The electron affinity and minimum direct gap of films with (110) faces, calculated

For 20 films with (110) faces, the table shows electron affinity and minimum direct gap. These are results of PBE calculations run in GPAW 26.7.0. The structures had been relaxed beforehand with PBEsol.

```
crystal,crystal structure,film,electron affinity (eV),minimum direct gap (eV)
InSb(110),–,"12 Å, Sb at the surface",3.892,0.6
GaCuSe2(110),I-42d,17.7 Å,4.246,0.8
CdSe(110),rock salt,4.0 Å,4.194,0.9
AlCuSe2(110),I-42d,5.9 Å,4.517,0.9
SiSn(110),zinc blende,"12.7 Å, H-capped",3.524,1.0
AlAs(110),zinc blende,10.0 Å,4.434,1.3
GeSe2(110),I-42d,6.1 Å,3.888,1.6
In2Se3(110),Imm2,7.7 Å,4.120,1.6
CdS(110),zinc blende,10.3 Å,4.333,1.6
ZnSe(110),zinc blende,15.9 Å,3.952,1.7
SnO2(110),I4_1/amd,7.1 Å,4.913,1.7
GaP(110),zinc blende,13.5 Å,4.275,1.7
BaSrS2(110),–,"8 Å, Ba at the surface",1.438,2.1
MgO(110),rock salt,22.3 Å,2.421,2.2
ZnTe(110),zinc blende,4.3 Å,2.775,2.6
C(110),diamond,"3.8 Å, H-capped",1.114,2.7
ZrTiO4(110),Pmc2_1,3.6 Å,3.626,3.6
NaBr(110),rock salt,16.7 Å,2.240,3.7
LiF(110),rock salt,21.3 Å,1.035,6.1
K2SiF6(110),Fm-3m,5.7 Å,1.477,6.6
```

At the top of the range in electron affinity stands SnO2(110), with 4.913 eV. At the bottom stands LiF(110), with 1.035 eV. On the whole, the minimum direct gap is smaller where the electron affinity is larger. Not every pair follows the tendency. SnO2(110) has a larger electron affinity than InSb(110) (4.913 eV and 3.892 eV), but its minimum direct gap is larger (1.7 eV and 0.6 eV). The same holds for GaP(110) compared with SiSn(110). The electron affinity of GaP(110), 4.275 eV, is larger than the 3.524 eV of SiSn(110), yet its minimum direct gap, 1.7 eV, is larger than 1.0 eV. The 6 crystals that contain selenium have a mean electron affinity of 4.153 eV. The others average 2.964 eV.